## Crystals of space group P3m1: band gaps

For 8 crystals of space group P3m1, the table gives the band gaps, as calculated with vdW-DF2 in SIESTA 5.4.2. All structures were first relaxed with PBEsol. Mean atomic mass: taken from the formula, not from the calculations.

```
crystal    band gap (eV)  mean atomic mass (u)
Si12SnC3            0.00                    31
TiNi3PtSi           0.00                    75
Al2GaBAs4           0.21                    54
Al2GaBN4            3.88                    24
Al2GaBP4            0.96                    32
SiC                 1.08                    20
Al2GaBSb4           0.00                    78
Si2Ge2SnC           0.00                    55
```

In the series Al2GaBN4 3.88 eV, Al2GaBP4 0.96 eV, Al2GaBAs4 0.21 eV, Al2GaBSb4 0.00 eV, one element moves down its group, and the band gap falls at each step. In most cases, the crystal with the higher mean atomic mass has the smaller band gap. Counterexample: Al2GaBAs4 and Si12SnC3. Mean atomic mass: 54 u and 31 u. Band gap: 0.21 eV and 0.00 eV. So Al2GaBAs4 has the higher mean atomic mass and yet the larger band gap.